Mean nearest-neighbour distance and bulk modulus, computed for crystals that contain aluminium

We calculated mean nearest-neighbour distance and bulk modulus for 12 crystals that contain aluminium with revPBE+D3(BJ), using CP2K 2026.2, and put the results in the table below.

\begin{tabular}{lrr}
\hline
crystal & mean nearest-neighbour distance (Å) & bulk modulus (GPa) \\
\hline
AlSb (rock salt) & 2.8194 & 72.67 \\
AlIn2Sb3 (P3m1) & 2.7280 & 47.69 \\
InAlSb2 (P-4m2) & 2.6974 & 50.15 \\
AlAs (rock salt) & 2.5907 & 96.83 \\
AlIn2As3 (P3m1) & 2.5288 & 62.47 \\
AlP (rock salt) & 2.4764 & 117.35 \\
AlBSb2 (P-4m2) & 2.4038 & 74.24 \\
Al3As2P (P3m1) & 2.3852 & 81.85 \\
Al2AsP (R3m) & 2.3642 & 84.39 \\
AlN (rock salt) & 1.9992 & 270.09 \\
AlInO3 (R32) & 1.9760 & 191.49 \\
AlN (wurtzite) & 1.8738 & 204.67 \\
\hline
\end{tabular}

Crystals with a higher bulk modulus mostly have a smaller mean nearest-neighbour distance. It doesn't hold for AlAs compared with AlBSb2. Its bulk modulus is higher (96.83 GPa against 74.24 GPa), yet its mean nearest-neighbour distance, at 2.5907 Å, is larger than that of AlBSb2, at 2.4038 Å.